## Computed minimum optical phonon frequency and Poisson's ratio for crystals that contain cadmium

I computed the minimum optical phonon frequency and Poisson's ratio for 8 crystals that contain cadmium with PET-OMat-S, using UPET, and collect the results in the following table.

```
crystal	structure	min. optical phonon at Γ (cm⁻¹)	Poisson's ratio
Mn2ZnCd	P4/mmm	98.8	0.271
Li2CdGeTe4	I-42m	39.6	0.304
Cr4CdCoO8	F-43m	144.1	0.309
CdCoC2S6	R-3	42.3	0.323
Mg3Cd3Te5Se	Cm	27.7	0.341
MgCd3Co2O6	P31m	75.3	0.381
MnAl9CdMo	P-6m2	-69.3	0.430
Cd7Pb	P4/mmm	25.0	0.450
```

The Poisson's ratio and the minimum optical phonon frequency tend to move in opposite directions: where the Poisson's ratio is higher, the minimum optical phonon frequency is mostly lower. I note an exception in MgCd3Co2O6 and Li2CdGeTe4: MgCd3Co2O6 has the higher Poisson's ratio (0.381, against 0.304 for Li2CdGeTe4), while its minimum optical phonon frequency of 75.3 cm⁻¹ is higher than the 39.6 cm⁻¹ of Li2CdGeTe4. Split into two groups, the table gives a mean minimum optical phonon frequency of 87.2 cm⁻¹ for the 3 crystals that contain cobalt and 24.4 cm⁻¹ for all others. A negative entry in this phonon table stands for an imaginary frequency, so I conclude that the structure is not stable in this form.